Using PBEsol in VASP 6.6.1, the band gap and c-axis thermal expansion coefficient at 300 K were calculated for 17 crystals of three elements, and the results are tabulated below. With PBEsol, calculated band gaps are generally underestimated relative to measurement.

| crystal | structure | band gap (eV) | c-axis thermal expansion coefficient at 300 K (×10⁻⁶/K) |
|---|---|---|---|
| CaBe2As2 | P-3m1 | 0.56 | 13 |
| CaCN2 | R-3m | 3.51 | 0 |
| SrLiP | P6_3/mmc | 1.20 | 4 |
| ScIn2N3 | P-3m1 | 1.18 | 10 |
| NaTiO2 | R-3m | 0.00 | 16 |
| LuTlTe2 | R-3m | 0.23 | 25 |
| ZnGeN2 | R-3m | 0.75 | 14 |
| VMoC2 | P-3m1 | 0.00 | 2 |
| Ca2PCl | R-3m | 1.33 | 30 |
| ZnBeS2 | P-4m2 | 2.94 | 7 |
| Sn3Te2S | P-3m1 | 0.00 | 18 |
| InAuPd2 | P-3m1 | 0.00 | -1 |
| NaScSe2 | R-3m | 1.15 | 24 |
| CaHgO2 | R-3m | 2.23 | 3 |
| InAuO2 | P6_3/mmc | 0.00 | 5 |
| KLiTe | P6_3/mmc | 2.37 | 30 |
| ZnBeS2 | R3m | 2.69 | 6 |

Splitting the table, the 3 crystals that contain tellurium give a mean c-axis thermal expansion coefficient at 300 K of 24 ×10⁻⁶/K, and the rest give 10 ×10⁻⁶/K. No clear link between the band gap and the c-axis thermal expansion coefficient at 300 K appears in these data.